Table of surface energy, mean nearest-neighbour distance, density of states near the Fermi level and work function for films with (111) faces

Each row gives one of 8 films with (111) faces. The columns hold the surface energy, mean nearest-neighbour distance, density of states near the Fermi level and work function, as calculated with PBEsol in the unnamed plane-wave code.

| crystal | crystal structure | film | surface energy (J/m²) | mean nearest-neighbour distance (Å) | DOS within 0.2 eV of the Fermi level (states/eV per atom) | work function (eV) |
|---|---|---|---|---|---|---|
| CoSi2(111) | fluorite | 15.3 Å | 1.69 | 2.29 | 0.5 | 5.1 |
| AlFe3(111) | Cu3Au type | 10.4 Å | 2.37 | 2.48 | 1.0 | 4.9 |
| VIr3(111) | Cu3Au type | 8.8 Å | 2.87 | 2.54 | 1.0 | 5.5 |
| Al2Au(111) | antifluorite | 10.4 Å | 1.24 | 2.57 | 0.5 | 4.2 |
| PdRu3(111) | Cu3Au type | 17.5 Å | 2.40 | 2.63 | 1.2 | 5.2 |
| TiGa3(111) | Cu3Au type | 9.1 Å | 0.63 | 2.69 | 0.4 | 4.3 |
| HfRh3(111) | Cu3Au type | 11.2 Å | 2.45 | 2.70 | 1.0 | 4.7 |
| Ag(111) | fcc | 16.4 Å | 1.00 | 2.86 | 0.3 | 4.5 |

- The density of states near the Fermi level and the surface energy tend to rise together. Some crystals do not follow this.
- Compare PdRu3(111) with VIr3(111). The density of states near the Fermi level of PdRu3(111) is higher, at 1.2 states/eV per atom versus 1.0 states/eV per atom. Its surface energy, at 2.40 J/m² versus 2.87 J/m², is lower all the same.
- The surface energy ranges from 0.63 J/m² for TiGa3(111) to 2.87 J/m² for VIr3(111).